**Crystals that contain oxygen: band gap, density and mean nearest-neighbour distance**

The table collects r2SCAN results from the unnamed code for the band gap, density and mean nearest-neighbour distance of 18 crystals that contain oxygen. Unlike the other columns, the mean atomic mass comes directly from the formula rather than from the calculations.

| crystal | structure | band gap (eV) | mean atomic mass (u) | density (g/cm³) | mean nearest-neighbour distance (Å) |
|---|---|---|---|---|---|
| MgSeO4 | Cmcm | 4.03 | 28 | 3.83 | 1.703 |
| ZnAlGaO4 | Imma | 3.93 | 32 | 5.44 | 1.932 |
| LaTaO4 | Pbca | 3.23 | 64 | 7.67 | 2.034 |
| ZrTiO4 | Pmc2_1 | 3.20 | 34 | 3.03 | 1.897 |
| Zr2Sn3O10 | Cmmm | 3.10 | 47 | 6.22 | 2.071 |
| Ba4Zr2HfPbO12 | I4/mmm | 3.08 | 65 | 7.25 | 2.266 |
| LiInSnO4 | Pmc2_1 | 2.72 | 43 | 5.99 | 1.999 |
| HfCd2O4 | Pbam | 2.02 | 67 | 8.58 | 2.135 |
| CoSnO3 | R-3 | 0.73 | 45 | 6.61 | 2.039 |
| Mg3In2O5F2 | I4/mmm | 0.72 | 35 | 4.45 | 2.057 |
| Ba2AlRuO6 | Fm-3m | 0.63 | 50 | 6.72 | 2.131 |
| Cd5HgO6 | C2/m | 0.00 | 72 | 8.97 | 2.331 |
| Sb4TeSO4 | Cmmm | 0.00 | 71 | 6.75 | 2.449 |
| CaYFe2O5 | P4/mmm | 0.00 | 36 | 4.96 | 2.080 |
| KWO3 | cubic perovskite | 0.00 | 54 | 7.45 | 2.124 |
| Sr2Ti2As2OF2 | I4/mmm | 0.00 | 53 | 4.95 | 2.369 |
| SrReTeO6 | P312 | 0.00 | 55 | 6.21 | 2.025 |
| BaSrCuO3 | Pmmn | 0.00 | 56 | 5.93 | 2.158 |

The mean band gap is 3.13 eV among the 3 crystals that contain zirconium and 1.20 eV among the others. The data show a broad trend in which the mean nearest-neighbour distance is smaller where the band gap is larger. The tendency does not hold for Ba4Zr2HfPbO12 and SrReTeO6. With a band gap of 3.08 eV, Ba4Zr2HfPbO12 exceeds SrReTeO6 (0.00 eV) in this respect, but its mean nearest-neighbour distance of 2.266 Å is larger than that of SrReTeO6, which is 2.025 Å.